**Films with (11-20) faces: surface energy and mean nearest-neighbour distance**

For 11 films with (11-20) faces, the surface energy and mean nearest-neighbour distance were calculated with PET-MAD-S 1.6 using UPET 0.3.1, and the results are given below.

| crystal | crystal structure | film | surface energy (J/m²) | mean nearest-neighbour distance (Å) |
|---|---|---|---|---|
| Pb2SeS(11-20) | P3m1 | 6.3 Å | 0.46 | 2.68 |
| CdHgTeSe(11-20) | P3m1 | 9.1 Å | 0.20 | 2.67 |
| Hg5Te2Se2S(11-20) | R3m | 6.8 Å | 0.20 | 2.63 |
| CdPbTeS(11-20) | R3m | 8.5 Å | 0.22 | 2.59 |
| SrGaCu2(11-20) | R-3m | 6.3 Å | 1.07 | 2.58 |
| In5As4P(11-20) | R3m | 4.3 Å | 0.51 | 2.57 |
| Zn2CdTe2Se(11-20) | P3m1 | 4.3 Å | 0.23 | 2.51 |
| GaIn2SbP2(11-20) | P3m1 | 6.4 Å | 0.55 | 2.51 |
| ZnPbS2(11-20) | R3m | 5.8 Å | 0.37 | 2.40 |
| YB2(11-20) | P6/mmm | 9.8 Å | 2.18 | 2.07 |
| MoSiC2(11-20) | P3m1 | 6.2 Å | 1.92 | 1.87 |

The surface energy and the mean nearest-neighbour distance tend to move in opposite directions: a higher surface energy usually goes with a smaller mean nearest-neighbour distance. The tendency does not hold for SrGaCu2(11-20) and ZnPbS2(11-20). Although the surface energy of SrGaCu2(11-20) is higher (1.07 J/m² against 0.37 J/m²), its mean nearest-neighbour distance is larger (2.58 Å against 2.40 Å). Another exception is found for Pb2SeS(11-20). With 0.46 J/m², its surface energy is higher than the 0.22 J/m² of CdPbTeS(11-20), but its mean nearest-neighbour distance (2.68 Å) is larger than that of CdPbTeS(11-20) (2.59 Å).